## Maximum atomic spin moments across crystals that contain aluminium

Take 9 crystals that contain aluminium. Their maximum atomic spin moments, as listed below, were obtained from r2SCAN calculations in GPAW. The mean atomic mass is the exception among the columns. It follows from the formula alone.

```
crystal,max. spin moment of an atom (μB),mean atomic mass (u)
Al2Os (Immm),0.31,81.40
Al2Ni2Cu3Ag3 (Pm),0.57,68.56
AlCo2Si (P2_1),0.64,43.23
AlCo (Pnma),1.00,42.96
AlInFe4B4 (Cmmm),1.61,40.84
AlCo4 (R-3m),1.99,52.54
Al2CoO4 (spinel),2.55,25.27
MnAlCo2 (P4/mmm),2.99,49.95
ScMn2AlC (P4/mmm),3.65,38.77
```

Put the maximum atomic spin moment next to the mean atomic mass. Where the maximum atomic spin moment is larger, the mean atomic mass is mostly lower. MnAlCo2 and AlInFe4B4 break the pattern. The maximum atomic spin moment of MnAlCo2 is larger: 2.99 μB against 1.61 μB. But its mean atomic mass is higher: 49.95 u against 40.84 u. One more exception involves AlCo4 and AlCo2Si. On maximum atomic spin moment, AlCo4 is ahead with the larger value: 1.99 μB against 0.64 μB. On mean atomic mass, though, AlCo4 comes out higher: 52.54 u against 43.23 u. ScMn2AlC has the largest maximum atomic spin moment here, 3.65 μB. Al2Os has the smallest, 0.31 μB. One caveat: these calculations say nothing about whether each crystal can be made. Some are only known on paper.